**Summary of density, maximum zone-centre phonon frequency without LO shift and formation energy in crystals of space group P6_3/mmc**

Below are 9 crystals of space group P6_3/mmc with their density, maximum zone-centre phonon frequency without LO shift and formation energy, all computed at the PBE level using Quantum ESPRESSO.

```
crystal  density (g/cm³)  max. phonon at Γ, no LO shift (cm⁻¹)  formation energy (eV/atom)
LiAlC               2.10                                 738.5                       0.030
LiBC                2.15                                1165.2                      −0.430
MgO                 2.94                                 522.2                      −2.639
LiGaC               3.90                                 638.2                       0.226
NaNbS2              4.14                                 404.3                      −1.247
Li3Bi               4.52                                 396.0                      −0.538
Ba3BiAs             5.29                                 196.4                      −0.861
LiAgF2              5.51                                 533.3                      −1.932
Hf2S               11.02                                 308.4                      −1.028
```

In this set, the maximum zone-centre phonon frequency without LO shift is highest for LiBC (1165.2 cm⁻¹) and lowest for Ba3BiAs (196.4 cm⁻¹). As the density rises, the maximum zone-centre phonon frequency without LO shift mostly drops, though not in every case. LiAgF2 runs against this trend: its density is higher than that of NaNbS2 (5.51 g/cm³ against 4.14 g/cm³), yet its maximum zone-centre phonon frequency without LO shift, at 533.3 cm⁻¹, is higher than the 404.3 cm⁻¹ of NaNbS2. Mean maximum zone-centre phonon frequency without LO shift: 847.3 cm⁻¹ for the 3 crystals that contain carbon, 393.4 cm⁻¹ for the others.